# Calculated minimum direct gap, density and mean nearest-neighbour distance of crystals that contain lithium

This table shows the minimum direct gap, density and mean nearest-neighbour distance of 16 crystals that contain lithium. None of the values is measured: all were calculated in VASP with LAK. Whether all of these crystals can be made is a question that calculations of this kind leave open, and some of them exist only on paper.

```
crystal           structure  minimum direct gap (eV)  density (g/cm³)  mean nearest-neighbour distance (Å)
LiCdCl3    cubic perovskite                     3.72             2.65                               2.8224
NaLiBrCl                R3m                     5.70             2.85                               2.7174
SrLi4P2                R-3m                     2.53             2.35                               2.6073
Li5TaSe5               C2/m                     0.99             4.18                               2.5926
LiGaSi         half-Heusler                     1.63             3.37                               2.5597
LiCl              rock salt                     7.76             2.15                               2.5383
LiAlS2                  R3m                     2.43             2.05                               2.2342
Li2TaNbO6             Fm-3m                     2.55             5.15                               2.1412
NaLiSO                 P3m1                     0.50             1.99                               2.0127
Li4NF                  R-3m                     1.11             1.69                               1.9947
Li5TaO5                C2/m                     4.59             4.52                               1.9688
Li2WSnO6                 R3                     3.53             6.50                               1.9500
Li8PbO6                 R-3                     3.07             4.23                               1.9383
LiAlO2             I4_1/amd                     7.70             3.51                               1.8997
Li2PtC2               P-3m1                     0.45             5.54                               1.8327
Li2HIO                 Pnma                     4.91             2.75                               1.7059
```

Among the crystals in the table, LiCl has the largest minimum direct gap (7.76 eV), and Li2PtC2 has the smallest minimum direct gap (0.45 eV). The density and the minimum direct gap seem to vary independently of each other in this table. The mean minimum direct gap is 5.73 eV for the 3 crystals that contain chlorine, and 2.77 eV for those that do not.